**Crystals of space group P-6m2: density, lattice parameter a and density of states near the Fermi level**

The following table gives density, lattice parameter a and density of states near the Fermi level for 9 crystals of space group P-6m2, as calculated by VASP 6.6.1 at the OFR2 level. The column for mean atomic mass is computed from the formula alone.

```
crystal    density (g/cm³)  a (Å)  DOS within 0.2 eV of the Fermi level (states/eV per atom)  mean atomic mass (u)
PtRu5                14.14   2.71                                                        0.9                 116.7
NiRu5                12.00   2.68                                                        1.0                  94.0
CuRu5                11.91   2.68                                                        0.8                  94.8
AlRu5                10.94   2.72                                                        0.7                  88.7
Nb5C2N3               8.00   2.98                                                        0.4                  53.1
Zr5C2N3               6.83   3.18                                                        0.5                  52.2
Ba2Cu2AsP             5.98   4.22                                                        0.1                  84.6
Ti5C2N3               5.04   2.94                                                        0.8                  30.5
Ca2Cu2AsP             4.63   4.07                                                        0.1                  52.2
```

For the 3 entries that contain copper, the mean lattice parameter a is 3.66 Å. It is 2.87 Å for all other entries. Crystals with a higher density of states near the Fermi level tend to have a smaller lattice parameter a. The tendency does not hold for PtRu5 compared with CuRu5. Although PtRu5 has the higher density of states near the Fermi level (0.9 states/eV per atom, against 0.8 states/eV per atom for CuRu5), its lattice parameter a of 2.71 Å is larger than the 2.68 Å of CuRu5.